# Calculated elastic constant C44, band gap and effective hole mass of crystals of three elements

For 17 crystals of three elements, the elastic constant C44, band gap and effective hole mass were calculated with r2SCAN+D3(BJ), using the unnamed plane-wave code, and are summarised in the table.

```
crystal	C44 (GPa)	band gap (eV)	hole mass (mₑ)
In4Se3S (P3m1)	9	0.94	0.26
ScSiTe3 (P-31m)	10	0.83	0.30
YTlO3 (R32)	41	1.54	1.85
Ca6GaN5 (P6_3/mcm)	18	1.06	2.35
BeSnP2 (I-42d)	69	1.18	0.24
MoTeSe (P-6m2)	18	0.54	0.98
CdSnP2 (I-42d)	43	0.86	0.16
SnSeS (P3m1)	9	1.24	0.67
ScSiSe3 (P-31m)	9	1.39	1.54
LiCuS (half-Heusler)	54	1.47	0.53
CdAsSe3 (R-3)	9	1.35	0.93
Ga2TeSe (R3m)	10	0.92	0.30
Sc3In2N5 (I4/mmm)	153	0.67	0.49
La2ReO5 (P4/n)	60	1.16	2.12
Al3AsP2 (P3m1)	44	1.68	0.34
In2AsP (R3m)	28	0.52	0.10
Al4Se3S (P3m1)	8	1.52	0.55
```

Values of the elastic constant C44 range from 8 GPa for Al4Se3S to 153 GPa for Sc3In2N5. For the crystals listed, the effective hole mass shows no clear dependence on the elastic constant C44.